Calculations with PBE in Quantum ESPRESSO gave density of states near the Fermi level, work function and surface energy for 9 films that contain tungsten, as tabulated below.

```
crystal	crystal structure	film	DOS within 0.2 eV of the Fermi level (states/eV per atom)	work function (eV)	surface energy (J/m²)
WGe2(100)	I4/mmm	8.4 Å	0.5	4.671	1.8
RuWO4(100)	Cmmm	13.6 Å	0.6	5.625	1.2
Nb2WMo2(101)	I4/mmm	6.3 Å	1.1	3.636	3.1
AlWN2(11-20)	P3m1	9.0 Å	0.3	3.645	1.2
WMoC2(100)	Imm2	5.8 Å	0.6	4.446	3.5
W4BO(100)	I-4m2	8.7 Å	0.5	4.517	2.0
GaW4S8(001)	F-43m	9.8 Å	0.4	4.617	0.4
NbW2Mo(010)	Imm2	4.5 Å	1.2	4.482	2.8
TaWMo(110)	Fmm2	6.6 Å	1.1	3.991	3.3
```

At the top of the surface energy range is WMoC2(100) with 3.5 J/m². At the bottom is GaW4S8(001) with 0.4 J/m². Surface energy generally follows density of states near the Fermi level: crystals whose density of states near the Fermi level is higher mostly have a higher surface energy. The tendency does not hold for NbW2Mo(010) and WMoC2(100). With density of states near the Fermi level values of 1.2 states/eV per atom and 0.6 states/eV per atom, the surface energy of NbW2Mo(010) is lower: 2.8 J/m² against 3.5 J/m².